## Band gap, density and mean nearest-neighbour distance across crystals of space group P-4m2 that contain phosphorus

This table covers 14 crystals of space group P-4m2 that contain phosphorus. It shows band gap, density and mean nearest-neighbour distance. These were computed with WC, using SIESTA. The mean atomic mass does not depend on the method. It follows from the formula.

| crystal | band gap (eV) | density (g/cm³) | mean atomic mass (u) | mean nearest-neighbour distance (Å) |
|---|---|---|---|---|
| GaAlP2 | 1.5 | 3.19 | 39.7 | 2.375 |
| Al2SbP | 0.6 | 3.46 | 51.7 | 2.482 |
| AlInP2 | 1.5 | 3.66 | 50.9 | 2.433 |
| Li2CrCoP2 | 0.0 | 3.79 | 31.1 | 2.377 |
| Li2MnCoP2 | 0.0 | 3.96 | 31.6 | 2.346 |
| Li2FeCoP2 | 0.0 | 4.08 | 31.8 | 2.330 |
| GaInP2 | 0.9 | 4.43 | 61.6 | 2.435 |
| AlInSbP | 0.2 | 4.46 | 73.6 | 2.555 |
| Ga3CuP2Se2 | 0.4 | 4.79 | 61.6 | 2.383 |
| Ga3CuP2Te2 | 0.3 | 5.14 | 73.7 | 2.456 |
| In2SbP | 0.0 | 5.24 | 95.6 | 2.659 |
| In4Sb3P | 0.0 | 5.46 | 106.9 | 2.744 |
| Li2HfCoP2 | 0.0 | 5.47 | 52.2 | 2.515 |
| In2PN | 0.0 | 5.56 | 68.7 | 2.313 |

Mean nearest-neighbour distance and mean atomic mass tend to go together. Where the mean nearest-neighbour distance is larger, the mean atomic mass is usually higher too. AlInP2 and In2PN are one exception. The mean nearest-neighbour distance of AlInP2 is larger (2.433 Å against 2.313 Å). But its mean atomic mass is lower (50.9 u against 68.7 u). The same happens with Al2SbP and Ga3CuP2Se2. Here Al2SbP has a larger mean nearest-neighbour distance of 2.482 Å, while Ga3CuP2Se2 has 2.383 Å. Still, the mean atomic mass of Al2SbP is lower: 51.7 u, compared with 61.6 u for Ga3CuP2Se2. Compare Li2FeCoP2 and In2PN. The mean nearest-neighbour distance is almost equal (2.330 Å, 2.313 Å). The mean atomic mass is not (31.8 u, 68.7 u). The mean nearest-neighbour distance ranges from 2.313 Å for In2PN to 2.744 Å for In4Sb3P.

Band gaps calculated with WC are usually smaller than measured ones.